**Table of net spin moment per atom and degree of spin polarisation near the Fermi level for crystals of three elements**

Listed here are net spin moment per atom and degree of spin polarisation near the Fermi level for 9 crystals of three elements. They were obtained from calculations with SIESTA at the optB88-vdW level.

| crystal | net moment per atom (μB) | degree of spin polarisation (%) |
|---|---|---|
| ReSnSe4 (P2/m) | 0.16 | 28.4 |
| CoAg2Au (Pmm2) | 0.44 | 73.5 |
| ZrTiCl6 (P-31m) | 0.07 | 78.2 |
| MoPI (P-6m2) | 0.32 | 55.1 |
| Y2CoAg (P4/mmm) | 0.11 | 3.1 |
| PtReTe4 (P2/m) | 0.12 | 11.5 |
| Ca2CoAg (P4/mmm) | 0.15 | 59.6 |
| K2IrF6 (P-3m1) | 0.11 | 97.5 |
| Zr2FePd3 (R-3m) | 0.26 | 33.5 |

Within this set, the net spin moment per atom does not follow the degree of spin polarisation near the Fermi level in any evident way. The highest degree of spin polarisation near the Fermi level in the table belongs to K2IrF6 (97.5 %), the lowest to Y2CoAg (3.1 %).